Table of substitution energy and maximum gap near the Fermi level for silicon-doped crystals

The table below lists the substitution energy and maximum gap near the Fermi level of 15 silicon-doped crystals, all calculated with PBEsol in the unnamed code.

| crystal | crystal structure | defect | substitution energy (eV) | max. gap near the Fermi level (eV) |
|---|---|---|---|---|
| CdS | zinc blende | Si-doped, cell of 32 atoms | 2.2 | 0.710 |
| ZnTe | zinc blende | Si-doped, cell of 32 atoms | 2.5 | 0.539 |
| RbKAl2F8 | Cmmm | Si-doped, cell of 24 atoms | 5.5 | 6.305 |
| ZnSnP2 | I-42d | Si-doped, cell of 32 atoms | 1.4 | 0.546 |
| MgAlInSe4 | I-4 | Si-doped, cell of 56 atoms | 2.3 | 1.712 |
| AlIn3P4 | P-43m | Si-doped, cell of 32 atoms | 1.8 | 1.071 |
| CsAgC2 | P4_2/mmc | Si-doped, cell of 32 atoms | 1.6 | 1.582 |
| RbKAs2F12 | P-1 | Si-doped, cell of 32 atoms | -2.2 | 5.194 |
| CaC2 | C2/m | Si-doped, cell of 72 atoms | 1.9 | 0.770 |
| ZrO2 | P2_1/c | Si-doped, cell of 24 atoms | 8.9 | 1.836 |
| CuIrGeS4 | Imma | Si-doped, cell of 28 atoms | -0.9 | 0.660 |
| AlGa2InO6 | Cm | Si-doped, cell of 30 atoms | -1.0 | 2.159 |
| GaAlP2 | I-42d | Si-doped, cell of 32 atoms | 1.5 | 1.191 |
| GeSe2 | I-42d | Si-doped, cell of 48 atoms | -0.6 | 1.345 |
| BaTiO3 | P4mm | Si-doped, cell of 30 atoms | 9.6 | 1.401 |

The substitution energy runs from -2.2 eV for Si-doped RbKAs2F12 up to 9.6 eV for Si-doped BaTiO3. Sorting by maximum gap near the Fermi level tells little about substitution energy. The two look unrelated in this set. Averaged over the 3 crystals that contain oxygen, the substitution energy is 5.8 eV. For the rest it is 1.4 eV. The defects are neutral, and their energies refer to atoms exchanged with the pure elements.